Calculated with PBE in the unnamed code, the elastic constant C13, lattice parameter c and elastic constant C12 of 8 crystals of space group R3c that contain oxygen are summarized in the following table.

| crystal | C13 (GPa) | c (Å) | C12 (GPa) |
|---|---|---|---|
| ScInO3 | 105.3 | 14.6180 | 138 |
| RuBiO3 | 97.2 | 12.7485 | 186 |
| ScAlO3 | 89.8 | 13.3369 | 164 |
| AlInO3 | 81.4 | 13.5199 | 143 |
| LiTaO3 | 74.7 | 13.9219 | 50 |
| LuGaO3 | 73.6 | 13.9148 | 143 |
| LiNbO3 | 58.7 | 14.0150 | 58 |
| NaNbO3 | 55.9 | 13.9179 | 66 |

Across the table, elastic constant C12 and lattice parameter c broadly move in opposite directions. Exceptions do occur. ScInO3 has a higher elastic constant C12 than LiTaO3 (138 GPa against 50 GPa), yet its lattice parameter c is larger (14.6180 Å against 13.9219 Å). Among the crystals listed, the largest lattice parameter c is found for ScInO3, at 14.6180 Å, while RuBiO3 has the smallest, at 12.7485 Å.